### Point defects in crystals that contain indium: substitution energy, change in volume per atom and distance to the site's neighbours

The table lists the substitution energy, change in volume per atom and distance to the site's neighbours of 15 point defects in crystals that contain indium, calculated with SevenNet-l3i5+D3(BJ) in SevenNet.

```
crystal      crystal structure                                                                defect  substitution energy (eV)  change in volume (%)  mean distance to neighbours (Å)
InGaZnO4                   R3m                                            Si-doped, cell of 28 atoms                    -1.156                 -1.18                           1.7729
Al2GaInN4                   Cm                                            Si-doped, cell of 32 atoms                     0.899                 -0.51                           1.7999
Ga4InN5                    I-4                                             C-doped, cell of 30 atoms                     2.707                  0.46                           1.9582
Ga5InN6                     R3                                             C-doped, cell of 24 atoms                     2.579                  0.70                           1.9863
Al2Ga3InN6                P3m1                                            Cd-doped, cell of 48 atoms                     3.137                  1.53                           2.1714
Sc2Ga2InN5                 R3m                                            Sn-doped, cell of 40 atoms                     0.985                  1.59                           2.2124
Ga3InTeSe3                P3m1  P-doped, −0.75% biaxial strain in the (0001) plane, cell of 32 atoms                     0.403                 -1.60                           2.3078
InS                   P6_3/mmc                                            Si-doped, cell of 32 atoms                     0.425                 -1.75                           2.3211
Ga3InSe2S2                P3m1                                            As-doped, cell of 32 atoms                     1.292                  0.03                           2.4066
Ga3InAs4                   R3m                                            Si-doped, cell of 48 atoms                     1.154                 -0.02                           2.4158
Al3Ga2InP6                  Cm                                            Sn-doped, cell of 36 atoms                     0.601                  1.31                           2.5083
Ga2In2Se3S                P3m1                                            Zn-doped, cell of 32 atoms                     0.441                  0.18                           2.5233
Al4In3As4P3                R3m                                            Ge-doped, cell of 56 atoms                     1.116                  0.59                           2.5445
GaInSeS                     Cm                                            Sb-doped, cell of 36 atoms                     1.565                  1.23                           2.8299
LiInI2Br2                 P2/m                                            Ge-doped, cell of 24 atoms                     1.107                 -0.53                           2.8661
```

At 2.8661 Å, the distance to the site's neighbours of Ge-doped LiInI2Br2 is the largest in the table. That of Si-doped InGaZnO4, 1.7729 Å, is the smallest. The change in volume per atom and the distance to the site's neighbours appear unrelated for these crystals. Splitting the table, the 5 crystals that contain nitrogen average 2.0256 Å in distance to the site's neighbours, while the others average 2.4496 Å.